### Computed maximum atomic spin moment and density of states near the Fermi level of selected point defects in crystals that contain platinum

This table lists the maximum atomic spin moment and density of states near the Fermi level of 13 point defects in crystals that contain platinum, calculated with PBEsol in VASP.

| crystal | crystal structure | defect | max. spin moment of an atom (μB) | DOS within 0.4 eV of the Fermi level (states/eV per atom) |
|---|---|---|---|---|
| Fe3Ni5Pt4 | Cmmm | Pt vacancy, cell of 23 atoms | 3.07 | 0.935 |
| Fe3Ni4Pd3Pt2 | P2/m | 12.5% Cu | 3.09 | 0.940 |
| FeCoPt2 | P4/mmm | Cu-doped, cell of 32 atoms | 2.97 | 0.947 |
| Fe3CoNiPt | P4mm | 8.33% Al | 2.76 | 0.948 |
| Fe4Ni7Pt5 | Cmm2 | 10% Ir | 3.02 | 0.974 |
| Fe3Ni5PdPt3 | Pmmm | 10% Cu | 3.06 | 0.978 |
| FeNi6Pt | P4/mmm | 8.33% Au | 2.82 | 1.153 |
| MnPt7 | Fm-3m | Co-doped, cell of 32 atoms | 3.84 | 1.168 |
| CoNiPt | I4mm | Pt-on-Co antisite, cell of 27 atoms | 1.83 | 1.181 |
| Co2Pt3Ir | P-3m1 | 8.33% Pd | 1.86 | 1.234 |
| CoNiPt2 | Cmmm | 12.5% Fe | 2.97 | 1.270 |
| Ni7Pt | C2/m | 7.14% Pd | 0.71 | 1.510 |
| Pt | fcc | far pair of Ni dopants, cell of 16 atoms | 0.77 | 1.517 |

As a tendency, the density of states near the Fermi level is lower for crystals whose maximum atomic spin moment is larger. Co-doped MnPt7 and Cu-doped FeCoPt2 run against the tendency: with a maximum atomic spin moment of 3.84 μB against 2.97 μB, Co-doped MnPt7 has the larger maximum atomic spin moment, whereas its density of states near the Fermi level, 1.168 states/eV per atom against 0.947 states/eV per atom, is higher. CoNiPt2 with 12.5% Fe and Fe3CoNiPt with 8.33% Al also do not follow the tendency. The maximum atomic spin moment of CoNiPt2 with 12.5% Fe is 2.97 μB and that of Fe3CoNiPt with 8.33% Al is 2.76 μB, so CoNiPt2 with 12.5% Fe has the larger maximum atomic spin moment. Its density of states near the Fermi level, however, is 1.270 states/eV per atom, which is higher than the 0.948 states/eV per atom of Fe3CoNiPt with 8.33% Al. Pt (far pair of Ni dopants) shows the highest density of states near the Fermi level in the set, 1.517 states/eV per atom, while the Pt vacancy in Fe3Ni5Pt4 shows the lowest, 0.935 states/eV per atom. A similar maximum atomic spin moment does not imply a similar density of states near the Fermi level: Fe4Ni7Pt5 with 10% Ir (3.02 μB, 0.974 states/eV per atom) and CoNiPt2 with 12.5% Fe (2.97 μB, 1.270 states/eV per atom) are an example. The 7 crystals that contain iron have a mean density of states near the Fermi level of 0.982 states/eV per atom, compared with 1.313 states/eV per atom for the others.